**Germanium-doped crystals, with distance to the site's neighbours, change in volume per atom and substitution energy**

Below are 17 germanium-doped crystals, each with its distance to the site's neighbours, change in volume per atom and substitution energy as calculated with r2SCAN in VASP.

| crystal | crystal structure | defect | mean distance to neighbours (Å) | change in volume (%) | substitution energy (eV) |
|---|---|---|---|---|---|
| GaAl3N4 | P3m1 | Ge-doped, cell of 32 atoms | 1.9883 | 1.1 | 3.193 |
| B3AsP2 | Pmm2 | Ge-doped, cell of 24 atoms | 2.2678 | 4.7 | 2.901 |
| B2PN | R3m | Ge-doped, cell of 28 atoms | 1.9578 | 0.8 | 2.809 |
| Al2PN | P3m1 | Ge-doped, cell of 36 atoms | 2.3387 | 0.3 | 2.541 |
| In4PN3 | P-43m | Ge-doped, cell of 32 atoms | 2.4819 | 0.9 | 2.469 |
| Al2AsP | R3m | Ge-doped, cell of 28 atoms | 2.4935 | 0.7 | 2.322 |
| AlCuTe2 | I-42d | Ge-doped, cell of 32 atoms | 2.7597 | 0.9 | 1.803 |
| AlInP2 | I-42d | Ge-doped, cell of 32 atoms | 2.4681 | -0.8 | 1.545 |
| GaAlAs2 | P2/m | Ge-doped, cell of 32 atoms | 2.4547 | 0.0 | 1.126 |
| NbAsO5 | P4/nmm | Ge-doped, cell of 28 atoms | 1.7365 | 0.1 | 0.836 |
| KGa3 | F222 | Ge-doped, cell of 24 atoms | 2.7110 | 0.1 | 0.817 |
| InBSb2 | P-4m2 | Ge-doped, cell of 32 atoms | 2.6698 | -0.9 | 0.734 |
| BeSnAs2 | I-42d | Ge-doped, cell of 32 atoms | 2.4779 | -1.4 | 0.188 |
| AlInSbN | R3m | Ge-doped, cell of 28 atoms | 2.4744 | -2.3 | 0.165 |
| Ti2NbAl9 | C2/m | Ge-doped, cell of 36 atoms | 2.8225 | -0.3 | 0.127 |
| Si3Sn | P-3m1 | Ge-doped, cell of 32 atoms | 2.4596 | 0.4 | -0.049 |
| GaIn3Br3 | Pm-3m | Ge-doped, cell of 28 atoms | 2.9519 | -0.8 | -0.168 |

The substitution energy ranges from -0.168 eV for Ge-doped GaIn3Br3 up to 3.193 eV for Ge-doped GaAl3N4. Crystals with a higher substitution energy mostly have a larger change in volume per atom too. Compare Ge-doped AlInP2 and Ge-doped Si3Sn. The substitution energy of Ge-doped AlInP2 is higher, 1.545 eV against -0.049 eV, but its change in volume per atom is smaller: -0.8 % against 0.4 %. Averaged over the 6 crystals that contain phosphorus, the substitution energy is 2.431 eV. Over the remaining ones it is 0.797 eV. Neutral defects only, with atoms exchanged with the pure elements.